**Calculated band gap, ionisation energy and electron affinity for films with (0001) faces that contain oxygen**

For 12 films with (0001) faces that contain oxygen I have put together the band gap, ionisation energy and electron affinity below. None of these numbers are measured. They come from PBE calculations run in SIESTA 5.4.2. For the crystal structures, a relaxation with another method, PBEsol, was done first.

| crystal | crystal structure | film | band gap (eV) | ionisation energy (eV) | electron affinity (eV) |
|---|---|---|---|---|---|
| GaInO3(0001) | R-3 | 4.7 Å | 1.44 | 5.23 | 3.789 |
| CdSnO3(0001) | R-3 | 15.0 Å | 1.46 | 6.29 | 4.832 |
| Al3InO6(0001) | – | 9 Å, In at the surface | 2.15 | 4.42 | 2.268 |
| MgTi2GeO6(0001) | – | 9 Å, Ge at the surface | 2.48 | 6.09 | 3.611 |
| MgTi2SnO6(0001) | – | 9 Å, Sn at the surface | 2.88 | 5.64 | 2.767 |
| Y2O3(0001) | R-3c | 10.0 Å | 2.92 | 3.40 | 0.475 |
| MgTiO3(0001) | – | 9 Å, Mg at the surface | 3.68 | 5.89 | 2.210 |
| SiO2(0001) | P3_221 | 9.1 Å | 3.76 | 8.38 | 4.616 |
| AlGaO3(0001) | R-3 | 13.3 Å | 3.82 | 6.62 | 2.799 |
| Sc2O3(0001) | P-3m1 | 11.1 Å | 3.89 | 6.91 | 3.024 |
| Al3GaO6(0001) | – | 9 Å, Ga at the surface | 4.07 | 6.34 | 2.268 |
| Al2O3(0001) | R-3c | 10.8 Å | 5.00 | 6.58 | 1.578 |

Al2O3(0001) has the largest band gap in the table, at 5.00 eV. The smallest band gap belongs to GaInO3(0001), at 1.44 eV. There is a tendency for a higher ionisation energy to go with a larger band gap. It is a tendency, not a strict rule.

An example that does not fit is CdSnO3(0001), whose ionisation energy of 6.29 eV is higher than the 3.40 eV of Y2O3(0001), while its band gap, at 1.46 eV, is smaller than the 2.92 eV of Y2O3(0001). CdSnO3(0001) and Al3GaO6(0001) have nearly the same ionisation energy (6.29 eV and 6.34 eV), but their band gap differs clearly: 1.46 eV against 4.07 eV.